For this table we took 9 crystals of space group P6_3/mmc and ran PBE calculations in the unnamed plane-wave code to get their volume per atom and density. The mean atomic mass was simply worked out from each formula and was not part of the calculated results.

| crystal | volume per atom (Å³) | mean atomic mass (u) | density (g/cm³) |
|---|---|---|---|
| Na | 37.04 | 23.0 | 1.0 |
| V2Be | 12.30 | 37.0 | 5.0 |
| CdO2 | 16.18 | 48.1 | 4.9 |
| PtH2 | 11.51 | 65.7 | 9.5 |
| BaCaSe3 | 36.20 | 82.9 | 3.8 |
| CsNi | 64.26 | 95.8 | 2.5 |
| TaAs | 21.56 | 127.9 | 9.9 |
| IrRu2 | 14.07 | 131.5 | 15.5 |
| ZrOs3 | 15.88 | 165.5 | 17.3 |

Crystals whose density was higher usually had a volume per atom that was smaller, with some exceptions. ZrOs3 and PtH2 were among the cases that broke the trend. With 17.3 g/cm³, ZrOs3 had a density that was higher than the 9.5 g/cm³ of PtH2, and still its volume per atom of 15.88 Å³ was larger than the 11.51 Å³ of PtH2.

We saw that ZrOs3 was denser than PtH2 despite the larger volume per atom. Its atoms were simply heavier on average, at 165.5 u versus 65.7 u. The largest volume per atom in the table belonged to CsNi (64.26 Å³), and the smallest volume per atom belonged to PtH2 (11.51 Å³).